Calculated values of minimum direct gaps for crystals that contain sulfur

The minimum direct gaps of 19 crystals that contain sulfur were computed at the PBEsol+D3(BJ) level with GPAW. The table below gives the results. The geometries came from an earlier relaxation with r2SCAN+D3(BJ). Mean atomic masses were taken from the chemical formulas, not from the calculations.

```
crystal           mean atomic mass (u)  minimum direct gap (eV)
H2SO3 (P1)                       13.68                      5.4
LiBiSCl2 (Cmcm)                  63.78                      2.3
BaS2 (Cmce)                      67.15                      1.9
GaInS3 (Cmc2_1)                  56.14                      1.8
AsS (C2/c)                       53.49                      1.8
AsSI (Pnma)                      77.96                      1.6
Cu2SO4 (Fddd)                    31.88                      1.4
Ga3InS4 (P3m1)                   56.53                      1.3
Ga4In2SeS5 (Cm)                  62.32                      1.0
AgBiSCl2 (Cmcm)                  83.96                      0.9
SnSeS (P3m1)                     76.58                      0.9
Ga7InSe7S (P3m1)                 74.23                      0.8
GaIn3S4 (Cm)                     67.80                      0.8
Sn2Se3S (P2_1/m)                 84.40                      0.7
Sn4Se7S (Pm)                     88.31                      0.7
In2SeS (Pm)                      85.17                      0.6
GeSn2Se5S (Cm)                   81.89                      0.5
CuBiSCl2 (Cmcm)                  75.10                      0.4
Bi3SbTe5S (Cm)                  141.88                      0.2
```

Crystals with a higher mean atomic mass mostly had a smaller minimum direct gap. An exception appeared between LiBiSCl2 and Cu2SO4. The mean atomic mass was 63.78 u for LiBiSCl2 and 31.88 u for Cu2SO4, but the minimum direct gap was 2.3 eV and 1.4 eV, so the minimum direct gap of LiBiSCl2 was larger. Across the table, the minimum direct gap ranged from 0.2 eV for Bi3SbTe5S to 5.4 eV for H2SO3.